## The net spin moment per atom and density of crystals that contain oxygen

Using rev-vdW-DF2 as implemented in VASP 6.6.1, the net spin moment per atom and density were computed for 8 crystals that contain oxygen. The table summarizes these values.

```
crystal      structure  net moment per atom (μB)  density (g/cm³)
MoO2          fluorite                     0.667             7.09
MoO2          I4_1/amd                     0.608             5.47
MnH4Cl2O2         C2/m                     0.556             2.36
NiO2              Fmmm                     0.391             3.99
Sr3Co2Cl2O5     I4/mmm                     0.241             4.98
MnAsO3            I4mm                     0.186             4.98
VSbO3             P4mm                     0.000             6.05
FeClO             P2/c                     0.000             3.73
```

No clear connection between the density and the net spin moment per atom can be seen among these crystals.